### Lattice parameters a computed for a set of crystals with the zinc-blende structure that contain tellurium

The values of lattice parameters a shown here for 10 crystals with the zinc-blende structure that contain tellurium were obtained from calculations with LDA, run in VASP 6.6.1. The mean atomic mass in the table comes from the formula of each crystal rather than from the calculations.

| crystal | mean atomic mass (u) | a (Å) |
|---|---|---|
| HgTe | 164.09 | 6.45 |
| CdTe | 120.00 | 6.42 |
| BaTe | 132.47 | 7.65 |
| PbTe | 167.40 | 7.13 |
| BeTe | 68.31 | 5.56 |
| BiTe | 168.29 | 7.06 |
| MgTe | 75.95 | 6.37 |
| NbTe | 110.25 | 6.16 |
| LaTe | 133.25 | 7.07 |
| SnTe | 123.16 | 7.01 |

Among these crystals, BaTe has the largest lattice parameter a, 7.65 Å, and BeTe has the smallest, 5.56 Å. On the whole, mean atomic mass and lattice parameter a rise together in this table: where the mean atomic mass is higher, the lattice parameter a is mostly larger too. A departure from this pattern is seen for BiTe and BaTe. Their mean atomic masses are 168.29 u and 132.47 u, so BiTe has the higher mean atomic mass, but the lattice parameters a are 7.06 Å and 7.65 Å, so the lattice parameter a of BiTe is smaller.